The table below lists the maximum gap near the Fermi level and maximum atomic spin moment of 13 point defects in crystals that contain oxygen, calculated with HSE06 in VASP 6.6.1. The geometries were not relaxed in these calculations but taken from an earlier relaxation with r2SCAN.

```
crystal	crystal structure	defect	max. gap near the Fermi level (eV)	max. spin moment of an atom (μB)
BSbO4	I-4	B vacancy, cell of 23 atoms	1.03	0.61
Ta2O5	Cmmm	25% Pd	1.03	0.32
TaInO4	P2/c	6.25% P	1.71	0.33
LiLa2FeO6	R-3	Fe vacancy, cell of 39 atoms	1.90	2.79
NiO	rock salt	Br-doped, cell of 32 atoms	1.91	1.75
Sr3V2O8	R-3m	8.33% In	2.13	0.48
Sc2O3	C2/m	Ti-doped, cell of 45 atoms	2.72	0.84
ThTi2O6	C2/c	25% In	2.93	0.45
Y2O3	Ia-3	Pb-doped, cell of 40 atoms	2.97	0.28
GeO2	Pbcn	Nb-doped, cell of 24 atoms	3.12	0.77
LiTaO3	R3c	In-doped, cell of 40 atoms	3.44	0.50
SiO2	rutile	25% Na	3.77	0.70
La2O3	P-3m1	Br-doped, cell of 45 atoms	4.41	0.05
```

The largest maximum atomic spin moment in the table belongs to the Fe vacancy in LiLa2FeO6, at 2.79 μB. The smallest belongs to Br-doped La2O3, at 0.05 μB. For these crystals, knowing the maximum gap near the Fermi level gives little indication of the maximum atomic spin moment.